We calculated the effective electron mass, effective hole mass and minimum direct gap of 11 crystals of four elements with r2SCAN, using VASP, and list them in the following table. Lattice parameters and atomic positions were fixed at the values from a PBEsol relaxation. The mean atomic mass is taken from the formulas. It is not an output of the calculations.

| crystal | structure | electron mass (mₑ) | hole mass (mₑ) | minimum direct gap (eV) | mean atomic mass (u) |
|---|---|---|---|---|---|
| NaLiNb2O6 | R3 | 1.20 | 2.479 | 3.580 | 31.17 |
| La2ScAlO6 | I4/m | 0.67 | 1.002 | 4.020 | 44.58 |
| Mg7PbTe2Se6 | Amm2 | 0.60 | 1.958 | 2.290 | 69.15 |
| YScAl2O6 | P2_1/c | 0.54 | 1.223 | 3.975 | 28.38 |
| HfSi2SnO8 | Pm | 0.53 | 1.704 | 3.027 | 40.11 |
| LiSbSO | R3m | 0.51 | 0.681 | 2.263 | 44.19 |
| Sc2Al2InN5 | R-3m | 0.46 | 0.642 | 2.144 | 32.87 |
| SrHf2PbS6 | Amm2 | 0.43 | 0.420 | 1.339 | 84.42 |
| Cs2Sn2Br3Cl3 | P4mm | 0.42 | 0.146 | 0.935 | 84.93 |
| ZrSi2SnO8 | Immm | 0.38 | 1.562 | 3.152 | 32.84 |
| CdPbTeSe | P3m1 | 0.35 | 0.519 | 1.782 | 131.55 |

A larger minimum direct gap mostly goes with a larger effective electron mass, though not in every case. ZrSi2SnO8 runs against this trend: its minimum direct gap is larger than that of LiSbSO (3.152 eV against 2.263 eV), yet its effective electron mass is smaller (0.38 mₑ against 0.51 mₑ).

CdPbTeSe and Cs2Sn2Br3Cl3 likewise deviate from the trend. With 1.782 eV, the minimum direct gap of CdPbTeSe is larger than the 0.935 eV of Cs2Sn2Br3Cl3, but the effective electron mass of CdPbTeSe is smaller: 0.35 mₑ against 0.42 mₑ. The largest effective electron mass in the table belongs to NaLiNb2O6 (1.20 mₑ), the smallest effective electron mass to CdPbTeSe (0.35 mₑ).